**Elastic constant C12, transverse speed of sound, Poisson's ratio and elastic constant C11 of crystals that contain cobalt**

Below are the elastic constant C12, transverse speed of sound, Poisson's ratio and elastic constant C11 of 18 crystals that contain cobalt. The values come from CHGNet 0.3.0 calculations done in the chgnet package, not from measurement.

<table>
<tr><th>crystal</th><th>structure</th><th>C12 (GPa)</th><th>transverse speed of sound (km/s)</th><th>Poisson's ratio</th><th>C11 (GPa)</th></tr>
<tr><td>CdCoO2</td><td>P4/mmm</td><td>147.3</td><td>2.3</td><td>0.39</td><td>227.98</td></tr>
<tr><td>ZrTiCoNiO6</td><td>R3</td><td>112.3</td><td>2.7</td><td>0.35</td><td>197.63</td></tr>
<tr><td>Li4Co3RuO8</td><td>R-3m</td><td>87.5</td><td>2.8</td><td>0.33</td><td>189.57</td></tr>
<tr><td>Mn3Co2O5</td><td>R-3m</td><td>99.8</td><td>2.4</td><td>0.38</td><td>165.00</td></tr>
<tr><td>Ca3TiCoO6</td><td>R-3c</td><td>78.3</td><td>3.4</td><td>0.31</td><td>156.35</td></tr>
<tr><td>Co3CuPd4O8</td><td>R-3m</td><td>119.6</td><td>1.9</td><td>0.42</td><td>185.37</td></tr>
<tr><td>HfCo</td><td>CsCl type</td><td>127.7</td><td>1.2</td><td>0.44</td><td>164.23</td></tr>
<tr><td>AlCo</td><td>CsCl type</td><td>142.5</td><td>3.0</td><td>0.35</td><td>225.39</td></tr>
<tr><td>CoCu3Pd4O8</td><td>R-3m</td><td>112.5</td><td>1.9</td><td>0.42</td><td>153.11</td></tr>
<tr><td>NaLuCo4O8</td><td>F-43m</td><td>114.7</td><td>2.1</td><td>0.40</td><td>139.83</td></tr>
<tr><td>CaCdCo4O8</td><td>F-43m</td><td>80.6</td><td>2.0</td><td>0.39</td><td>99.88</td></tr>
<tr><td>MnGaCo2</td><td>Heusler</td><td>168.9</td><td>2.3</td><td>0.39</td><td>228.05</td></tr>
<tr><td>ZnCdCo4O8</td><td>F-43m</td><td>106.8</td><td>2.1</td><td>0.40</td><td>148.71</td></tr>
<tr><td>Sr3CoIrO6</td><td>R-3c</td><td>71.4</td><td>2.1</td><td>0.35</td><td>130.21</td></tr>
<tr><td>CdCo4HgO8</td><td>F-43m</td><td>69.4</td><td>1.5</td><td>0.39</td><td>88.66</td></tr>
<tr><td>La2CoO4</td><td>I4/mmm</td><td>112.1</td><td>2.3</td><td>0.35</td><td>166.54</td></tr>
<tr><td>MgCoO2</td><td>P3m1</td><td>76.8</td><td>2.7</td><td>0.36</td><td>132.25</td></tr>
<tr><td>HfCo2</td><td>cubic Laves</td><td>145.5</td><td>1.7</td><td>0.41</td><td>215.35</td></tr>
</table>

The elastic constant C12 ranges from 69.4 GPa for CdCo4HgO8 to 168.9 GPa for MnGaCo2. In most cases, the crystal with the higher elastic constant C11 also has the higher elastic constant C12.

Against the tendency, the elastic constant C12 of Li4Co3RuO8 is lower than that of NaLuCo4O8 (87.5 GPa against 114.7 GPa), even though Li4Co3RuO8 has the higher elastic constant C11 (189.57 GPa against 139.83 GPa). The tendency also fails for ZrTiCoNiO6 and HfCo. Although the elastic constant C11 of ZrTiCoNiO6 (197.63 GPa) is higher than that of HfCo (164.23 GPa), the elastic constant C12 of ZrTiCoNiO6 (112.3 GPa) is lower than that of HfCo (127.7 GPa). Averaged over the 14 crystals that contain oxygen, the elastic constant C12 is 99.2 GPa. For the rest it is 146.2 GPa. Calculations of this kind do not show whether all of these crystals can be made, and some of them exist only on paper.